# Crystals of space group I4/m: density, formation energy, minimum direct gap and volume per atom

In this example, 9 crystals of space group I4/m are compared. Their density, formation energy, minimum direct gap and volume per atom were calculated with r2SCAN, using the unnamed code.

```
crystal    density (g/cm³)  formation energy (eV/atom)  minimum direct gap (eV)  volume per atom (Å³)
Ca2ZrSnO6            4.983                       -2.99                    4.968                12.865
Sr2ZrSnO6            5.879                       -3.05                    4.836                13.591
Sr2ZrPbO6            6.619                       -2.75                    2.926                14.292
Ba4MgO5              5.780                       -2.61                    2.702                18.778
Ba4CaO5              5.626                       -2.79                    2.572                19.756
Sr2TiPbO6            6.596                       -2.66                    2.202                13.249
CdPb4Te5             7.819                       -0.48                    1.373                33.540
Ba2AgSbO6            6.828                       -1.90                    1.102                14.598
ThAl4C4              5.720                       -0.39                    0.591                12.516
```

The formation energy ranges from -3.05 eV/atom for Sr2ZrSnO6 to -0.39 eV/atom for ThAl4C4. A larger minimum direct gap mostly goes with a lower formation energy in this table, but not in every case.

Not all crystals follow the trend, as Ca2ZrSnO6 and Sr2ZrSnO6 show. The minimum direct gap is larger for Ca2ZrSnO6 (4.968 eV versus 4.836 eV), but the formation energy of Ca2ZrSnO6, -2.99 eV/atom, is higher than that of Sr2ZrSnO6, -3.05 eV/atom. The table can be split into the 3 crystals that contain zirconium and the rest. The mean formation energy is -2.93 eV/atom for the first group and -1.80 eV/atom for the second.